Computed density of states near the Fermi level, formation energy and band gap across crystals that contain oxygen

The table lists the density of states near the Fermi level, formation energy and band gap of 11 crystals that contain oxygen, calculated with r2SCAN in GPAW 26.7.0.

```
crystal             DOS within 0.2 eV of the Fermi level (states/eV per atom)  formation energy (eV/atom)  band gap (eV)
CaIrO3 (Cmcm)                                                             0.6                      -1.880          0.000
TiWO5 (Amm2)                                                              0.1                      -2.618          0.000
Y3TiO6 (P-62m)                                                            0.4                      -3.435          0.000
HfWO4 (Cmmm)                                                              0.7                      -2.674          0.000
NaLaPb2O6 (P4/mmm)                                                        0.2                      -1.723          0.000
LuVPb2O6 (P4/mmm)                                                         0.2                      -2.125          0.000
SrNb2PbO6 (P4/mmm)                                                        0.3                      -2.643          0.000
RuBiO3 (R3c)                                                              0.6                      -1.024          0.000
IrMoO5 (Amm2)                                                             0.2                      -1.401          0.000
Sr2VO4 (I4/mmm)                                                           0.3                      -3.016          0.000
FeRuBi2O6 (Cm)                                                            0.3                      -1.181          0.000
```

The data give no sign of a clear connection between formation energy and density of states near the Fermi level. The formation energy ranges from -3.435 eV/atom for Y3TiO6 to -1.024 eV/atom for RuBiO3. HfWO4 and SrNb2PbO6 have nearly the same formation energy, -2.674 eV/atom and -2.643 eV/atom, but clearly different density of states near the Fermi level: 0.7 states/eV per atom against 0.3 states/eV per atom.